## Results for crystals that contain silicon: effective electron mass and band gap

The table lists the effective electron mass and band gap of 17 crystals that contain silicon, which we calculate with PBE+D3(BJ) in VASP 6.6.1. All structures have already been relaxed with PBEsol, and we use them as they are. The mean atomic mass does not come from the calculations: it follows from the formula.

```
crystal    structure  mean atomic mass (u)  electron mass (mₑ)  band gap (eV)
Si3N4          I-43d                    20                0.61            4.1
Si3GeO8           C2                    24                0.61            4.6
SiO2              C2                    20                0.58            5.7
SiO2          C222_1                    20                0.55            5.6
Si2GeO6         C222                    25                0.54            4.6
SnSiO4        C222_1                    35                0.53            3.1
Si3GeO8         C2/m                    24                0.44            3.9
MgZnSi2O6         R3                    24                0.39            4.6
Si3Ge3N8          C2                    30                0.35            2.9
SiGeAs2O          Cc                    53                0.35            0.7
SiGe3O8         P2/m                    31                0.28            2.2
SiGe4SnN8         Pm                    39                0.26            1.9
Mg2SiSnN4        I-4                    31                0.26            2.2
SiGe2SnO8       Imm2                    35                0.25            1.8
ZnCdSiO4        Imma                    39                0.25            1.2
SiGe5N8          I-4                    36                0.25            2.1
SiGe3O8          R-3                    31                0.21            1.7
```

Sorting the rows by band gap shows that the effective electron mass mostly grows along with it, so a larger band gap tends to mean a larger effective electron mass. The tendency does not hold for SiGe5N8 and SiGeAs2O. Although SiGe5N8 has the larger band gap of the two, 2.1 eV against 0.7 eV, its effective electron mass of 0.25 mₑ is smaller than the 0.35 mₑ of SiGeAs2O.